Comparison of crystals that contain silicon by density and mean nearest-neighbour distance

The table lists the density and mean nearest-neighbour distance of 10 crystals that contain silicon, calculated with PBEsol in Quantum ESPRESSO. The mean atomic mass is not a calculated result but follows directly from the chemical formula.

```
crystal	density (g/cm³)	mean nearest-neighbour distance (Å)	mean atomic mass (u)
Al2SiO5 (Pnma)	3.232	1.68	20
Si2GeSnO8 (P3)	2.865	1.68	31
ZrSi2N4 (Imma)	4.781	1.87	29
NbWSi2C4 (P3m1)	6.740	1.93	48
Au2SiP2 (Cmcm)	8.398	2.28	97
ZrCo6Si3Ge3 (P-6m2)	7.787	2.38	57
SiGe5 (I-4m2)	4.865	2.43	65
ZrCuSiAs (P4/nmm)	6.804	2.57	64
LaIr3SiGe (P-6m2)	13.311	2.59	136
Ba2Si3Ge (Imm2)	4.726	2.68	72
```

Ordered by mean nearest-neighbour distance, the crystals fall roughly into the same order of mean atomic mass. Compared with Au2SiP2, ZrCuSiAs has a larger mean nearest-neighbour distance (2.57 Å against 2.28 Å) but a lower mean atomic mass (64 u against 97 u), contrary to the trend. ZrCuSiAs and LaIr3SiGe are almost alike in mean nearest-neighbour distance, at 2.57 Å and 2.59 Å, while their values of mean atomic mass, 64 u and 136 u, are well apart.